### Values of volume per atom and effective electron mass for crystals that contain aluminium

The table lists volume per atom and effective electron mass for 11 crystals that contain aluminium. All values were calculated with PBEsol in VASP.

| crystal | structure | volume per atom (Å³) | electron mass (mₑ) |
|---|---|---|---|
| TaAlC2 | P6_3mc | 12.9 | 0.436 |
| YAl5N6 | P2/m | 9.4 | 0.414 |
| ScAl2GaO6 | Pmma | 9.4 | 0.451 |
| Al5In3N8 | Cm | 12.2 | 0.210 |
| Al3Ga3SbAs3P2 | P31m | 22.8 | 0.124 |
| Al2Ga3InN6 | Cm | 11.7 | 0.191 |
| YSc2AlInN5 | Imm2 | 11.6 | 0.297 |
| Sc2AlGa2N5 | R-3m | 9.9 | 0.389 |
| MgAl4CoO8 | F-43m | 9.5 | 2.862 |
| SrAl2SnO6 | I-42m | 10.3 | 0.310 |
| BeAl2C2 | P-3m1 | 9.8 | 0.376 |

In most pairs of crystals, the one with the larger effective electron mass has the smaller volume per atom. One exception is TaAlC2. Its effective electron mass of 0.436 mₑ exceeds the 0.310 mₑ of SrAl2SnO6. Its volume per atom, 12.9 Å³, is nevertheless larger than the 10.3 Å³ of SrAl2SnO6.